**Lattice parameter a, density and formation energy of crystals of space group Pmm2 that contain nitrogen**

This table contains 9 crystals of space group Pmm2 that contain nitrogen with their lattice parameter a, density and formation energy, calculated with SevenNet-0 in SevenNet 0.13.0. Mean atomic masses are obtained from the formulas and are independent of the calculations.

| crystal | mean atomic mass (u) | a (Å) | density (g/cm³) | formation energy (eV/atom) |
|---|---|---|---|---|
| In4PN3 | 66.53 | 3.697 | 6.02 | 0.096 |
| In4AsN3 | 72.03 | 3.677 | 6.36 | 0.114 |
| YScGaInN4 | 46.80 | 3.252 | 6.28 | −0.840 |
| Al7GaN8 | 23.17 | 3.124 | 3.57 | −1.328 |
| HfVMo2N4 | 59.67 | 2.981 | 9.73 | −0.783 |
| Ti2TaNbN4 | 53.20 | 2.968 | 8.61 | −1.411 |
| TaNb3N4 | 64.46 | 2.965 | 9.68 | −1.001 |
| WMoN2 | 76.95 | 2.872 | 12.27 | −0.317 |
| CrMoN2 | 43.99 | 2.744 | 7.74 | −0.410 |

Lattice parameter a and density tend to move in opposite directions across the table. One exception: lattice parameter a is 2.981 Å for HfVMo2N4 and 2.744 Å for CrMoN2, while density is 9.73 g/cm³ for HfVMo2N4 and 7.74 g/cm³ for CrMoN2, so the density of HfVMo2N4 is higher despite its larger lattice parameter a.